## Table: formation energy and density of states near the Fermi level for crystals of space group R-3m

The table below lists the formation energy and density of states near the Fermi level of 10 crystals of space group R-3m, which I calculated with PBE in VASP.

| crystal | formation energy (eV/atom) | DOS within 0.2 eV of the Fermi level (states/eV per atom) |
|---|---|---|
| MgGa2P2 | -0.388 | 0.1 |
| Zn2Cu5 | -0.024 | 0.3 |
| Al2H | 0.267 | 0.3 |
| GaCd3 | 0.034 | 0.4 |
| Ti2PN | -1.325 | 0.4 |
| FeNiSi4 | -0.366 | 0.4 |
| HgSbS2 | -0.059 | 0.5 |
| GaPd3Pb2 | -0.293 | 0.6 |
| TiAl | -0.192 | 1.1 |
| TiMo | 0.176 | 1.3 |

The density of states near the Fermi level ranges from 0.1 states/eV per atom for MgGa2P2 up to 1.3 states/eV per atom for TiMo. Knowing the formation energy of a crystal in this table tells us little about its density of states near the Fermi level. Among the 3 crystals that contain titanium, the density of states near the Fermi level averages 0.9 states/eV per atom. Among the others it averages 0.4 states/eV per atom.